The table covers 6 crystals that contain gallium. Each row gives band gap, effective hole mass and effective electron mass as calculated with revTPSS, using VASP. For the structures, I rely on relaxations done with PBEsol before the present calculations.

| crystal | structure | band gap (eV) | hole mass (mₑ) | electron mass (mₑ) |
|---|---|---|---|---|
| AlGa2P2N | I-4m2 | 0.7 | 0.3 | 0.161 |
| Sc3GaIn2N6 | P3m1 | 0.7 | 0.4 | 0.383 |
| Ga2BP3 | P3m1 | 0.8 | 0.2 | 0.362 |
| YGa3N4 | Amm2 | 0.9 | 1.3 | 0.132 |
| Y2ScAlGa4N8 | P3m1 | 1.8 | 1.1 | 0.219 |
| ScAlGa2N4 | P-42m | 2.5 | 1.6 | 0.251 |

On the whole, the effective hole mass rises with the band gap: where the band gap is larger, the effective hole mass tends to be larger too. Ga2BP3 and Sc3GaIn2N6 go against this: Ga2BP3 has the larger band gap (0.8 eV against 0.7 eV), yet its effective hole mass is smaller, 0.2 mₑ against 0.4 mₑ. The crystals that contain scandium (3 of them) have a mean band gap of 1.7 eV, the others one of 0.8 eV.